# Indium-doped crystals: distance to the site's neighbours and change in volume per atom

Here are 13 indium-doped crystals. For each one the table gives the distance to the site's neighbours and change in volume per atom. These are calculated values, from SevenNet-0 runs in SevenNet 0.13.0.

```
crystal      crystal structure                      defect  mean distance to neighbours (Å)  change in volume (%)
Si2GeN4                   Imma  In-doped, cell of 28 atoms                            2.166                   4.2
MgZnO2                  Pmn2_1  In-doped, cell of 32 atoms                            2.133                   2.9
SiGe9                      R3m  In-doped, cell of 40 atoms                            2.605                   1.8
AgGaS2                   I-42d  In-doped, cell of 32 atoms                            2.494                   1.7
MnAlGe                  P4/nmm  In-doped, cell of 24 atoms                            2.743                   1.6
ZnGeP2                   I-42d  In-doped, cell of 40 atoms                            2.543                   1.5
AlGa3P4                   Pmm2  In-doped, cell of 32 atoms                            2.538                   1.4
NbAl10Mo                  P312  In-doped, cell of 36 atoms                            2.894                   1.3
Ge                    P4_32_12  In-doped, cell of 24 atoms                            2.999                   1.2
Na6HgSb                  P-6m2  In-doped, cell of 48 atoms                            3.471                   0.5
CdTe               zinc blende  In-doped, cell of 32 atoms                            2.905                   0.3
Zn3Hg2PbSe6                 Cm  In-doped, cell of 36 atoms                            2.656                   0.2
Sn3Te2S                  P-3m1  In-doped, cell of 24 atoms                            3.171                  -0.4
```

Compare the change in volume per atom with the distance to the site's neighbours. In most cases the crystal whose change in volume per atom is larger has the smaller distance to the site's neighbours. In-doped Ge and In-doped Zn3Hg2PbSe6 break the pattern. With 1.2 % against 0.2 %, In-doped Ge has the larger change in volume per atom. Its distance to the site's neighbours of 2.999 Å is larger than the 2.656 Å of In-doped Zn3Hg2PbSe6. In-doped Na6HgSb has the largest distance to the site's neighbours in the table, at 3.471 Å. In-doped MgZnO2 has the smallest distance to the site's neighbours, at 2.133 Å.